We computed the mean nearest-neighbour distance, minimum direct gap and electron affinity of 14 films with (100) faces at the PBEsol level in Quantum ESPRESSO, and the table gathers the values.

```
crystal           crystal structure    film  mean nearest-neighbour distance (Å)  minimum direct gap (eV)  electron affinity (eV)
Pb2TeSe(100)                   C2/m  21.7 Å                               3.0225                     0.40                   3.664
Sr4Sb2O(100)                 I4/mmm   9.9 Å                               2.8135                     0.42                   2.399
Ba2Sr2P2O(100)               I4/mmm   9.6 Å                               2.7502                     0.75                   1.529
Cd5Te4Se(100)                 I-4m2   4.5 Å                               2.6965                     1.72                   3.652
Cs2NbCuSe4(100)                Fddd   5.7 Å                               2.6558                     0.24                   3.662
Sc2GeTe2Se2(100)               Imm2   5.6 Å                               2.6069                     1.09                   4.187
GaInAs2(100)                 Pmn2_1   6.2 Å                               2.4939                     0.46                   4.585
Ga3AsP2(100)                  I-4m2   3.9 Å                               2.3053                     1.68                   3.624
Sc5InN6(100)                   C2/m  14.3 Å                               2.1588                     0.15                   3.367
HfO2(100)                    rutile  12.0 Å                               2.0216                     4.17                   3.635
ZrO2(100)                  P4_2/nmc   3.6 Å                               1.9815                     3.61                   2.629
HfTiO4(100)                   I-4m2   9.7 Å                               1.9211                     2.64                   4.101
TiO2(100)                    rutile   4.6 Å                               1.8135                     3.29                   4.720
GeO2(100)                  P4_12_12   5.0 Å                               1.7615                     3.62                   4.860
```

Crystals with a larger mean nearest-neighbour distance mostly show a smaller minimum direct gap, although not every pair need follow this. The trend does not hold for Ba2Sr2P2O(100) and Sc5InN6(100). Although the mean nearest-neighbour distance of Ba2Sr2P2O(100) is larger (2.7502 Å versus 2.1588 Å), its minimum direct gap (0.75 eV) is larger than that of Sc5InN6(100) (0.15 eV). Cd5Te4Se(100) and GaInAs2(100) form a further exception. At 2.6965 Å, Cd5Te4Se(100) has a larger mean nearest-neighbour distance than GaInAs2(100), which reaches 2.4939 Å. Its minimum direct gap, however, is larger than that of GaInAs2(100), with 1.72 eV against 0.46 eV. At the top end of the mean nearest-neighbour distance values sits Pb2TeSe(100) with 3.0225 Å. At the bottom end is GeO2(100) with 1.7615 Å.